Bulk modulus, transverse speed of sound, volume per atom and shear modulus in a set of crystals of space group P4/mmm that contain palladium

The values in the following table are bulk modulus, transverse speed of sound, volume per atom and shear modulus for 15 crystals of space group P4/mmm that contain palladium, all computed with EAM in LAMMPS.

| crystal | bulk modulus (GPa) | transverse speed of sound (km/s) | volume per atom (Å³) | shear modulus (GPa) |
|---|---|---|---|---|
| CoNi6Pd | 171.07 | 2.738 | 11.487 | 70 |
| FeNi6Pd | 158.64 | 2.676 | 11.543 | 66 |
| Fe2CoNi4Pd | 151.61 | 2.512 | 11.706 | 57 |
| CoNi2Pd | 156.35 | 2.397 | 12.117 | 56 |
| FeCoPd2 | 186.32 | 2.397 | 13.260 | 59 |
| FeNi2Pd | 146.17 | 2.349 | 12.255 | 52 |
| Fe7Pd6Pt | 179.16 | 2.260 | 13.277 | 56 |
| Co6PdPt | 186.22 | 2.256 | 12.065 | 57 |
| Co2PdPt | 210.46 | 2.223 | 12.995 | 66 |
| Fe2Pd9Pt | 199.85 | 2.202 | 14.220 | 60 |
| FePdPt2 | 260.22 | 2.114 | 13.862 | 74 |
| Fe4Ni2PdPt | 154.39 | 2.059 | 12.094 | 47 |
| Ni2PdPt | 184.16 | 2.022 | 12.798 | 56 |
| PdPt | 268.64 | 1.941 | 14.746 | 64 |
| AgPd | 145.03 | 1.875 | 15.696 | 40 |

CoNi6Pd has the highest transverse speed of sound here, at 2.738 km/s, and AgPd the lowest, at 1.875 km/s. Crystals with a higher transverse speed of sound tend to have a smaller volume per atom, though not in every case. For FeCoPd2 and Fe4Ni2PdPt the order is different: FeCoPd2 has the higher transverse speed of sound (2.397 km/s versus 2.059 km/s), while its volume per atom (13.260 Å³) is larger than that of Fe4Ni2PdPt (12.094 Å³). Fe7Pd6Pt and Ni2PdPt form another exception: Fe7Pd6Pt has the higher transverse speed of sound (2.260 km/s against 2.022 km/s), yet its volume per atom, 13.277 Å³, is larger than the 12.798 Å³ of Ni2PdPt.